For 9 crystals of space group Cm, the transverse speed of sound, minimum optical phonon frequency and shear modulus were calculated with MACE-MPA-0 using MACE, and the results are given below.

```
crystal    transverse speed of sound (km/s)  min. optical phonon at Γ (cm⁻¹)  shear modulus (GPa)
HfTaNbN3                               3.66                              106                  165
Zn2CdTe2S                              1.94                               47                   20
Y2HfGeO7                               2.61                               94                   36
Sc2GeSnO7                              3.17                               35                   43
Ni3Sn3Bi                               2.08                               78                   40
Si3GeSn2                               2.42                               50                   26
Ta5NbN3                                2.72                               98                  104
SiPb2C                                 1.24                               29                   12
Li2TaNbO6                              2.46                               33                   30
```

The shear modulus of HfTaNbN3, 165 GPa, is the highest value in the table, and that of SiPb2C, 12 GPa, is the lowest. The transverse speed of sound and the shear modulus tend to rise together: a higher transverse speed of sound usually goes with a higher shear modulus. Compared with Ni3Sn3Bi, Li2TaNbO6 has a higher transverse speed of sound (2.46 km/s against 2.08 km/s) but a lower shear modulus (30 GPa against 40 GPa), which runs against the trend.